The data set covers 8 crystals with the zinc-blende structure. For each crystal it gives density, lattice parameter a and maximum zone-centre phonon frequency without LO shift, calculated with revTPSS using VASP 6.6.1.

| crystal | density (g/cm³) | a (Å) | max. phonon at Γ, no LO shift (cm⁻¹) |
|---|---|---|---|
| GaAs | 5.26 | 5.67 | 260 |
| SiGe | 3.88 | 5.56 | 409 |
| PtGe | 10.35 | 5.56 | 234 |
| TiGe | 4.13 | 5.79 | 257 |
| GePb | 7.18 | 6.37 | 179 |
| InSb | 5.60 | 6.55 | 171 |
| AlSb | 4.18 | 6.18 | 311 |
| InAs | 5.50 | 6.12 | 205 |

The maximum zone-centre phonon frequency without LO shift ranges from 171 cm⁻¹ for InSb to 409 cm⁻¹ for SiGe. The maximum zone-centre phonon frequencies without LO shift mostly run against the densities. A crystal with a higher density usually has a lower maximum zone-centre phonon frequency without LO shift. Compare PtGe with InSb. The density of PtGe, 10.35 g/cm³, is higher than the 5.60 g/cm³ of InSb. The maximum zone-centre phonon frequency without LO shift of PtGe, 234 cm⁻¹, is higher than the 171 cm⁻¹ of InSb. This goes against the tendency.